### Computed mean nearest-neighbour distance and ionisation energy of films that contain tantalum

Calculated values of the mean nearest-neighbour distance and ionisation energy are reported for 9 films that contain tantalum. All calculations were performed with the unnamed plane-wave code at the PBEsol level.

| crystal | crystal structure | film | mean nearest-neighbour distance (Å) | ionisation energy (eV) |
|---|---|---|---|---|
| Zr2TaSiC4(11-20) | P3m1 | 6.8 Å | 1.99 | 3.4 |
| Ta6SbAs2P3(11-20) | – | 10 Å, Sb at the surface | 2.52 | 4.4 |
| LiTa2AgTe6(010) | C2/m | 5.5 Å | 2.70 | 4.8 |
| Sr2TaGaO6(100) | I4/m | 5.5 Å | 1.98 | 5.0 |
| TaCrO4(100) | Pmn2_1 | 7.6 Å | 1.85 | 5.3 |
| YTaO4(110) | C2/c | 9.5 Å | 1.96 | 5.3 |
| TaAlO4(001) | C2/m | 12.3 Å | 1.86 | 6.9 |
| TaInO4(010) | P2/c | 11.6 Å | 1.95 | 7.0 |
| SrTa2O6(11-20) | P-31m | 7.9 Å | 1.97 | 7.6 |

The upper end of the ionisation energy range is occupied by SrTa2O6(11-20) (7.6 eV) and the lower end by Zr2TaSiC4(11-20) (3.4 eV). In most cases, the ionisation energy is lower where the mean nearest-neighbour distance is larger.

An exception is provided by SrTa2O6(11-20) and TaCrO4(100): SrTa2O6(11-20) has the larger mean nearest-neighbour distance (1.97 Å against 1.85 Å), yet its ionisation energy is higher (7.6 eV against 5.3 eV). A close match in mean nearest-neighbour distance between YTaO4(110) (1.96 Å) and TaInO4(010) (1.95 Å) is not reflected in the ionisation energy, which amounts to 5.3 eV and 7.0 eV, respectively. The 6 crystals that contain oxygen show a mean ionisation energy of 6.2 eV, compared with 4.2 eV for the remaining ones.